The table below lists the density, formation energy and mean nearest-neighbour distance of 6 crystals of space group I4_1md, all calculated with PET-OMat-S+D3(BJ) in UPET.

```
crystal  density (g/cm³)  formation energy (eV/atom)  mean nearest-neighbour distance (Å)
Sr2S3              3.702                      -1.792                                 2.60
LiAlI4             4.130                      -1.036                                 2.56
Ba2S3              4.312                      -1.790                                 2.69
NbP                6.590                      -1.062                                 2.52
TaAs              12.435                      -0.587                                 2.60
BaSrS3             3.941                      -1.759                                 2.66
```

As a rule, though with exceptions, the density is higher where the formation energy is higher. LiAlI4 and Ba2S3 go against this. LiAlI4 has the higher formation energy of the two (-1.036 eV/atom against -1.790 eV/atom), yet its density is lower: 4.130 g/cm³ against 4.312 g/cm³.

TaAs has the highest formation energy in the table at -0.587 eV/atom, and Sr2S3 the lowest at -1.792 eV/atom. Averaged over the 3 crystals that contain sulfur, the formation energy is -1.780 eV/atom. For the rest it is -0.895 eV/atom.